### Calculated density, lattice parameter a and net spin moment per atom for crystals with the cubic Laves structure that contain aluminium

Here you find calculated density, lattice parameter a and net spin moment per atom for 7 crystals with the cubic Laves structure that contain aluminium. The method is PBEsol, and the program is VASP 6.6.1.

| crystal | density (g/cm³) | a (Å) | net moment per atom (μB) |
|---|---|---|---|
| EuAl2 | 5.4 | 7.95 | 2.321 |
| GdAl2 | 5.8 | 7.83 | 2.462 |
| ErAl2 | 6.2 | 7.79 | 0.832 |
| TmAl2 | 6.3 | 7.78 | 0.426 |
| DyAl2 | 6.1 | 7.77 | 1.613 |
| AlFe2 | 6.5 | 6.58 | 1.007 |
| AlCo2 | 6.9 | 6.55 | 0.767 |

As a rule, a higher density comes with a smaller lattice parameter a. There may be exceptions. The trend is not strict. For ErAl2 the density is 6.2 g/cm³, for DyAl2 it is 6.1 g/cm³. So ErAl2 has the higher density. But the lattice parameter a of ErAl2 (7.79 Å) is larger than that of DyAl2 (7.77 Å).